Here 12 crystals of two elements appear with their Fermi velocity, Drude plasma energy and product of resistivity and mean free path, each computed with r2SCAN+D3(BJ) using the unnamed code.

| crystal | mean Fermi velocity (×10⁵ m/s) | Drude plasma energy (eV) | resistivity × mean free path (×10⁻¹⁶ Ω m²) |
|---|---|---|---|
| TaNb (Cmmm) | 5.60 | 8.8 | 4.215 |
| NbMo (Cmmm) | 7.92 | 8.3 | 6.431 |
| NbW (Cmmm) | 7.41 | 8.2 | 6.764 |
| ScC2 (P6/mmm) | 6.84 | 7.4 | 7.057 |
| ScP2 (P6/mmm) | 8.80 | 7.9 | 7.657 |
| AgPd3 (I4/mmm) | 2.58 | 5.0 | 8.235 |
| AgAu3 (I4/mmm) | 12.94 | 8.4 | 9.536 |
| V2Ga (I4/mmm) | 2.90 | 4.1 | 10.098 |
| V2Al (I4/mmm) | 3.00 | 4.2 | 10.460 |
| ScB2 (P6/mmm) | 6.35 | 5.6 | 10.517 |
| V2In (I4/mmm) | 3.84 | 4.2 | 11.953 |
| V2Sn (I4/mmm) | 3.41 | 3.9 | 12.740 |

- A higher Drude plasma energy tends to go with a higher Fermi velocity.
- TaNb breaks the pattern relative to ScP2. Its Drude plasma energy is higher (8.8 eV against 7.9 eV), and still its Fermi velocity is lower (5.60 ×10⁵ m/s against 8.80 ×10⁵ m/s).
- The Fermi velocity does not change in one direction along V2Al 3.00 ×10⁵ m/s, V2Ga 2.90 ×10⁵ m/s, V2In 3.84 ×10⁵ m/s, even though only one element descends its group.
- Compare NbMo and AgAu3: similar Drude plasma energies (8.3 eV, 8.4 eV), clearly different Fermi velocities (7.92 ×10⁵ m/s, 12.94 ×10⁵ m/s).